**A table of crystals of space group Imma and their band gap and mean nearest-neighbour distance**

This table covers 9 crystals of space group Imma. Its columns show the band gap and mean nearest-neighbour distance. Each value is the result of a calculation with r2SCAN, done in the unnamed plane-wave code.

```
crystal     band gap (eV)  mean nearest-neighbour distance (Å)
InGaZnO4              2.3                                2.019
MgSnO2                2.1                                2.043
Cd2SnO4               0.8                                2.113
MgZnGeS4              0.3                                2.413
PtSnS4                0.9                                2.426
Si2Sn                 0.0                                2.462
HfSnS4                0.7                                2.554
BaCu2PbTe4            0.0                                2.776
BaIn2                 0.0                                3.189
```

BaIn2 has the largest mean nearest-neighbour distance in the table, at 3.189 Å. InGaZnO4 has the smallest, at 2.019 Å. Sort the crystals by mean nearest-neighbour distance, and the band gap mostly falls as you go. The tendency does not hold for PtSnS4 and Cd2SnO4. With 2.426 Å against 2.113 Å, PtSnS4 has the larger mean nearest-neighbour distance, but with 0.9 eV against 0.8 eV, its band gap is larger.